For 6 films that contain titanium, we calculated the work function and density of states near the Fermi level. The calculations used optB88-vdW and were carried out in VASP. Before these calculations, the structures had already been relaxed with PBE.

| crystal | crystal structure | film | work function (eV) | DOS within 0.2 eV of the Fermi level (states/eV per atom) |
|---|---|---|---|---|
| HfTiSi2(010) | Pmc2_1 | 5.1 Å | 4.3 | 1.14 |
| TiPdSi2(100) | Pmn2_1 | 3.9 Å | 4.7 | 0.83 |
| Ti2CN(11-20) | P-3m1 | 9.0 Å | 3.8 | 0.61 |
| TiTaAlC(11-20) | R3m | 6.1 Å | 3.8 | 0.71 |
| Ti2ZnSi(110) | Pmmm | 9.0 Å | 4.7 | 1.08 |
| ZrTiSi2(100) | Pmn2_1 | 7.5 Å | 4.0 | 0.61 |

In most cases, the crystals with the larger work function also show the higher density of states near the Fermi level. The tendency does not hold for TiPdSi2(100) and HfTiSi2(010). Of the two, TiPdSi2(100) has the larger work function, at 4.7 eV compared with 4.3 eV. But its density of states near the Fermi level of 0.83 states/eV per atom is lower than the 1.14 states/eV per atom of HfTiSi2(010).